# Current results on work function and surface energy for films with (010) faces that contain tungsten

Below are the work function and surface energy for 15 films with (010) faces that contain tungsten. I obtained every value from r2SCAN calculations run in GPAW.

| crystal | crystal structure | film | work function (eV) | surface energy (J/m²) |
|---|---|---|---|---|
| Ta2WMoSi8(010) | Cmm2 | 12.0 Å | 4.3 | 2.21 |
| WMoSi4(010) | Cmmm | 11.7 Å | 4.5 | 2.53 |
| WMoSi3Ge(010) | Amm2 | 4.6 Å | 4.4 | 2.09 |
| AgW3(010) | Immm | 4.4 Å | 4.4 | 2.28 |
| W5Mo(010) | Cmmm | 4.5 Å | 4.6 | 3.26 |
| RuWO4(010) | Cmmm | 10.3 Å | 5.1 | 1.07 |
| Ta2W2Mo(010) | Cm | 6.7 Å | 4.8 | 3.19 |
| NbW3(010) | Cmmm | 4.5 Å | 4.6 | 3.11 |
| HfWO4(010) | Cmmm | 3.5 Å | 4.8 | 1.25 |
| NbAl6W(010) | C2/m | 9.7 Å | 4.4 | 1.87 |
| NbW(010) | Cmme | 9.1 Å | 4.7 | 2.83 |
| W2MoSi4Ge2(010) | C2/m | 6.9 Å | 4.3 | 2.17 |
| ReW3(010) | Immm | 6.6 Å | 4.9 | 3.36 |
| Ti2WMoC4(010) | C2/m | 7.6 Å | 4.0 | 3.20 |
| TaWO4(010) | Cmmm | 7.0 Å | 5.3 | 1.38 |

ReW3(010) comes out with the highest surface energy in the table, 3.36 J/m², while the lowest surface energy, 1.07 J/m², belongs to RuWO4(010). The values of surface energy do not follow the work function in any obvious way. I split the table: the mean surface energy is 1.23 J/m² for the 3 crystals that contain oxygen and 2.67 J/m² for the remaining ones.